For 6 crystals that contain boron, the shortest interatomic distance, volume per atom and c/a ratio were computed with PBE, using the unnamed code. The results are given in the table. Unlike the other columns, the mean atomic mass follows from the chemical formula and needs no calculation.

| crystal | structure | shortest distance (Å) | volume per atom (Å³) | c/a | mean atomic mass (u) |
|---|---|---|---|---|---|
| BP | P6_422 | 2.012 | 10.86 | 2.13 | 20.89 |
| ZrB2 | P6/mmm | 1.831 | 10.28 | 1.12 | 37.61 |
| MgB2 | P6/mmm | 1.776 | 9.62 | 1.15 | 15.31 |
| AlB2 | P6/mmm | 1.736 | 8.59 | 1.09 | 16.20 |
| TiB2 | P6/mmm | 1.751 | 8.56 | 1.06 | 23.16 |
| BC5 | I-4m2 | 1.528 | 6.01 | 4.54 | 11.81 |

BP has the largest shortest interatomic distance in the table (2.012 Å), and BC5 the smallest (1.528 Å). Crystals with a larger volume per atom mostly have a larger shortest interatomic distance as well, though this is a tendency and not a strict rule. The trend does not hold for AlB2 and TiB2. The volume per atom is 8.59 Å³ for AlB2 and 8.56 Å³ for TiB2, while the shortest interatomic distance is 1.736 Å and 1.751 Å respectively, so the shortest interatomic distance of AlB2 is smaller.